Young's modulus and density of crystals of space group Imm2

For this part of the report, 15 crystals of space group Imm2 were calculated with SevenNet-0 in SevenNet, and their Young's modulus and density are given in the table.

| crystal | Young's modulus (GPa) | density (g/cm³) |
|---|---|---|
| CsRbPdIBr5 | 6.97 | 4.25 |
| Ba2Sr2BiSb | 21.31 | 5.09 |
| TiNbO4 | 42.17 | 3.04 |
| Sr2Ca2Sb2O | 42.66 | 4.28 |
| In3As2P | 51.44 | 5.13 |
| Al2In3As4P | 61.19 | 4.60 |
| Ga5As4P | 73.31 | 4.88 |
| HfTaCrN3 | 91.83 | 11.80 |
| SrRu2PbO6 | 98.42 | 7.81 |
| ScGaCu2O4 | 114.04 | 5.17 |
| AlGaCu2O4 | 154.05 | 5.53 |
| NbW3Si7Ge | 155.91 | 8.87 |
| TiRuGe2O8 | 233.16 | 5.65 |
| ZrHfTiN3 | 286.98 | 8.81 |
| Hf2Ti2NbC3N2 | 358.57 | 9.05 |

Crystals with a higher Young's modulus tended to have a higher density as well. TiRuGe2O8 and HfTaCrN3 went against this. With 233.16 GPa, TiRuGe2O8 had a higher Young's modulus than HfTaCrN3, which had 91.83 GPa. Even so, the density of TiRuGe2O8, 5.65 g/cm³, was lower than that of HfTaCrN3, 11.80 g/cm³. The 3 crystals that contain hafnium had a mean density of 9.89 g/cm³, while the mean for the remaining crystals was 5.36 g/cm³.